We calculated the maximum zone-centre phonon frequency without LO shift and Debye temperature for 14 crystals that contain silicon with PET-OMAD-S in UPET 0.3.1, and the results are listed below. You do not need a calculation for the mean atomic mass: it comes straight from the formula.

```
crystal     structure  mean atomic mass (u)  max. phonon at Γ, no LO shift (cm⁻¹)  elastic Debye temperature (K)
ZrHf2TiSi4         Pm                 76.05                                 411.5                         443.53
W2MoSi6          C222                 70.24                                 410.8                         546.88
Si8GeC           Imm2                 30.93                                 569.6                         563.99
Si5Sn3           Pmm2                 62.07                                 439.1                         301.10
Zr2SiGe        P2_1/m                 70.79                                 382.7                         439.32
Zr3HfSi4           Pm                 70.56                                 395.1                         463.59
TaSiGe         P4/nmm                 93.89                                 433.6                         400.77
HfSiC2          P-4m2                 57.65                                 764.6                         392.07
SiO2           rutile                 20.03                                 910.7                        1147.36
Pt2SiGe        P2_1/m                122.72                                 379.6                         279.52
Hf2TiIrSi4         Pm                 88.68                                 436.3                         333.81
Si4SnC5           R3m                 29.11                                 899.6                         846.41
ZrTi3Si4           Pm                 43.40                                 443.2                         590.82
HfSiC2            R3m                 57.65                                 770.6                         387.82
```

Crystals with a higher mean atomic mass mostly have a lower Debye temperature. ZrHf2TiSi4 and Si5Sn3 go against this. With 76.05 u, ZrHf2TiSi4 has the higher mean atomic mass (for Si5Sn3 it is 62.07 u), but the Debye temperature of ZrHf2TiSi4, 443.53 K, is higher than that of Si5Sn3, 301.10 K. The highest Debye temperature belongs to SiO2 (1147.36 K), and the lowest to Pt2SiGe (279.52 K).